Table of surface energy, electron affinity, minimum direct gap and mean nearest-neighbour distance for films that contain cadmium

VASP calculations with r2SCAN gave the surface energy, electron affinity, minimum direct gap and mean nearest-neighbour distance of the 9 films that contain cadmium tabulated below.

```
crystal	crystal structure	film	surface energy (J/m²)	electron affinity (eV)	minimum direct gap (eV)	mean nearest-neighbour distance (Å)
Cd2SeS(100)	Pmn2_1	4.2 Å	0.34	3.7	2.394	2.4998
ZnCd4Te4Se(11-20)	R3m	4.5 Å	0.23	3.3	2.382	2.6573
CdPbSeS(11-20)	R3m	8.1 Å	0.32	3.1	2.151	2.6766
ZnCdTeSe(11-20)	R3m	6.5 Å	0.36	3.7	1.953	2.5086
CdSe(110)	zinc blende	6.5 Å	0.39	4.0	1.867	2.6079
CdSb(010)	Pbca	4.1 Å	0.33	3.5	1.409	2.7823
MgCdS2(11-20)	R-3m	7.6 Å	0.80	4.1	1.343	2.4834
MgCd3O4(010)	Amm2	8.6 Å	0.91	4.4	1.050	2.0312
CdCu2GeSe4(100)	I-42m	14.3 Å	0.70	5.0	0.821	2.3868
```

As a rule, the minimum direct gap is smaller where the electron affinity is larger. Cd2SeS(100) is an exception: its electron affinity is larger than that of CdPbSeS(11-20) (3.7 eV against 3.1 eV), yet its minimum direct gap is larger (2.394 eV against 2.151 eV). Averaged over the 6 crystals that contain selenium, the minimum direct gap is 1.928 eV. Over the others it is 1.267 eV.